Calculated surface energy, band gap and ionisation energy for a set of films that contain oxygen

The table below lists the surface energy, band gap and ionisation energy of 15 films that contain oxygen. All values were calculated with PBE in Quantum ESPRESSO 7.5.

| crystal | crystal structure | film | surface energy (J/m²) | band gap (eV) | ionisation energy (eV) |
|---|---|---|---|---|---|
| GeO2(100) | rutile | 20.1 Å | 0.796 | 1.52 | 8.19 |
| TiO2(100) | I4_1/amd | 5.7 Å | 0.634 | 2.20 | 6.90 |
| ScGaO3(11-20) | R3c | 7.8 Å | 1.271 | 2.72 | 6.79 |
| Lu2O3(0001) | P-3m1 | 17.3 Å | 0.801 | 3.96 | 6.59 |
| LiBO2(110) | I-42d | 8.9 Å | 0.715 | 5.49 | 6.51 |
| Ge2N2O(110) | Imm2 | 5.9 Å | 1.448 | 1.40 | 6.44 |
| MgGaInO4(11-20) | R3m | 5.1 Å | 1.118 | 1.51 | 5.80 |
| LiInO2(001) | I4_1/amd | 4.8 Å | 0.745 | 0.65 | 5.29 |
| ZrO2(100) | P4_2/nmc | 9.0 Å | 1.325 | 2.88 | 5.07 |
| MgZnO2(10-10) | R-3m | 5.3 Å | 1.470 | 1.08 | 4.85 |
| Ti2N2O(010) | Cmc2_1 | 6.1 Å | 1.326 | 2.06 | 4.82 |
| MgO(001) | Pm-3n | 9.4 Å | 2.151 | 0.68 | 4.40 |
| LaSO(110) | Cmce | 5.4 Å | 0.807 | 2.12 | 4.09 |
| Li2O(111) | antifluorite | 21.4 Å | 0.538 | 2.97 | 3.95 |
| LaCuSO(11-20) | P-6m2 | 4.0 Å | 0.296 | 2.11 | 3.86 |

Within this table, the ionisation energy and the band gap show no clear relation to each other. With ionisation energies of 6.51 eV and 6.44 eV, LiBO2(110) and Ge2N2O(110) are nearly alike in this respect. Their band gaps, however, are 5.49 eV and 1.40 eV respectively. Of all the entries, GeO2(100) shows the highest ionisation energy (8.19 eV), while LaCuSO(11-20) shows the lowest ionisation energy (3.86 eV).